The elastic constant C12, elastic constant C33 and Young's modulus shown below for 14 crystals of space group P3m1 were calculated with MACE-MPA-0, with every run done in MACE 0.3.16.

| crystal | C12 (GPa) | C33 (GPa) | Young's modulus (GPa) |
|---|---|---|---|
| InAuSb2 | 38.91 | 62.6 | 28 |
| EuZnCdP2 | 40.52 | 86.5 | 79 |
| MgZn2CdSe4 | 38.15 | 90.9 | 50 |
| CdZnS2 | 44.74 | 113.1 | 57 |
| Si5Ge5Pb2 | 40.15 | 116.7 | 68 |
| GaIn2As2N | 44.13 | 126.1 | 70 |
| Al3SbAsP | 49.20 | 131.6 | 82 |
| Si8Ge3Sn | 51.00 | 166.2 | 104 |
| Rb2KTa2NbO9 | 66.27 | 210.3 | 94 |
| Al2CoCu | 95.61 | 221.8 | 122 |
| CuAgIrRu | 147.31 | 227.5 | 170 |
| NbCrMo | 206.19 | 349.4 | 172 |
| ZrHfAlN3 | 164.18 | 412.6 | 276 |
| Nb6WC2N5 | 242.88 | 609.6 | 318 |

Nb6WC2N5 has the highest Young's modulus in the set, at 318 GPa, while the lowest Young's modulus belongs to InAuSb2, at 28 GPa. Crystals with a higher elastic constant C12 tend to have a higher Young's modulus as well, though not without exceptions.

Compare CdZnS2 and EuZnCdP2. The elastic constant C12 of CdZnS2 (44.74 GPa) is higher than that of EuZnCdP2 (40.52 GPa), but the Young's modulus of CdZnS2 (57 GPa) is lower than that of EuZnCdP2 (79 GPa). Averaged over the 3 crystals that contain nitrogen, the Young's modulus is 221 GPa. For the remaining crystals the mean is 93 GPa.